Results for crystals of space group Pm that contain iodine: lattice parameter a, band gap and formation energy

The table covers 8 crystals of space group Pm that contain iodine. Its columns give the lattice parameter a, band gap and formation energy. Every value comes from a calculation with PBE+D3(BJ) in GPAW 26.7.0.

```json
[
  {"crystal": "W4As3Te2I3", "a (Å)": 6.033, "band gap (eV)": 0.000, "formation energy (eV/atom)": 0.1058},
  {"crystal": "Ti2I3Cl3", "a (Å)": 6.330, "band gap (eV)": 0.000, "formation energy (eV/atom)": -1.4146},
  {"crystal": "Hf2I3Br3", "a (Å)": 6.841, "band gap (eV)": 0.000, "formation energy (eV/atom)": -1.3791},
  {"crystal": "Zr2I3Br3", "a (Å)": 6.820, "band gap (eV)": 0.000, "formation energy (eV/atom)": -1.4560},
  {"crystal": "As4Se3SI4", "a (Å)": 8.450, "band gap (eV)": 0.990, "formation energy (eV/atom)": -0.3331},
  {"crystal": "Sb4Se3SI4", "a (Å)": 8.585, "band gap (eV)": 1.298, "formation energy (eV/atom)": -0.5005},
  {"crystal": "Sb4SeS3I4", "a (Å)": 8.478, "band gap (eV)": 1.414, "formation energy (eV/atom)": -0.5363},
  {"crystal": "Bi4Se3SI4", "a (Å)": 8.616, "band gap (eV)": 1.464, "formation energy (eV/atom)": -0.6037}
]
```

Crystals with a larger band gap mostly have a larger lattice parameter a as well. Check Sb4SeS3I4 and Sb4Se3SI4 for yourself. Sb4SeS3I4 has the larger band gap (1.414 eV, against 1.298 eV for Sb4Se3SI4), yet its lattice parameter a (8.478 Å) is smaller than that of Sb4Se3SI4 (8.585 Å). Split the table in two. The 4 crystals that contain sulfur average 1.292 eV in band gap. The others average 0.000 eV.